For 8 nitrogen-doped crystals, the substitution energy, change in volume per atom and maximum atomic spin moment were calculated with r2SCAN+rVV10 using the unnamed plane-wave code. The results are tabulated below.

| crystal | crystal structure | defect | substitution energy (eV) | change in volume (%) | max. spin moment of an atom (μB) |
|---|---|---|---|---|---|
| PbO2 | Pbcn | N-doped, cell of 24 atoms | 4.22 | 1.3 | 0.88 |
| CaV2O5 | Pmmn | N-doped, cell of 32 atoms | 3.25 | -0.1 | 0.78 |
| SnS2 | CdI2 type | N-doped, +1.6% biaxial strain in the (0001) plane, cell of 27 atoms | 3.03 | -0.7 | 0.74 |
| MoO3 | P2_1/m | N-doped, cell of 32 atoms | 4.53 | 0.4 | 0.62 |
| SiO2 | P4_2/mnm | N-doped, cell of 24 atoms | 4.70 | 0.9 | 0.59 |
| Li3AsO4 | Pmn2_1 | N-doped, cell of 32 atoms | 5.23 | 1.0 | 0.57 |
| BaGeB2O6 | R-3 | N-doped, cell of 40 atoms | 4.81 | 0.5 | 0.51 |
| LuScAl2O6 | P-3m1 | N-doped, cell of 30 atoms | 6.09 | 0.7 | 0.48 |

In general, the substitution energy was lower where the maximum atomic spin moment was larger. N-doped PbO2 and N-doped SnS2 went against this tendency. N-doped PbO2 had the larger maximum atomic spin moment (0.88 μB against 0.74 μB), yet its substitution energy (4.22 eV) was higher than that of N-doped SnS2 (3.03 eV). N-doped PbO2 had the largest maximum atomic spin moment, at 0.88 μB, and N-doped LuScAl2O6 the smallest, at 0.48 μB.